## Crystals with the rock-salt structure, computed density and lattice parameter a

The table below lists the density and lattice parameter a of 15 crystals with the rock-salt structure, calculated with SCAN in VASP 6.6.1. The mean atomic mass listed in the table is not a calculated result. It follows directly from the chemical formula.

```
crystal,density (g/cm³),a (Å),mean atomic mass (u)
TmN,11.02,4.795,91.5
BiTe,8.43,6.425,168.3
PbSe,8.17,6.149,143.1
LaBi,7.97,6.620,173.9
RuSi,7.66,4.821,64.6
CdTe,7.15,6.063,120.0
ZrGe,6.79,5.431,81.9
ZnSe,6.41,5.307,72.2
GeTe,6.34,5.943,100.1
InS,5.49,5.624,73.4
LaP,5.07,6.060,84.9
CsBr,3.66,7.285,106.4
MgO,3.65,4.185,20.2
RbCl,2.82,6.578,60.5
KCl,2.02,6.261,37.3
```

- The density ranges from 2.02 g/cm³ for KCl to 11.02 g/cm³ for TmN.
- There is a general tendency for the mean atomic mass to be higher in crystals whose density is higher.
- Comparing RuSi with CsBr gives a counterexample. The density is higher for RuSi (7.66 g/cm³ against 3.66 g/cm³), while the mean atomic mass is lower (64.6 u against 106.4 u).
- That CsBr is less dense than RuSi while having heavier atoms is due to the space they take up: 48.32 Å³ per atom, compared with 14.00 Å³ in RuSi.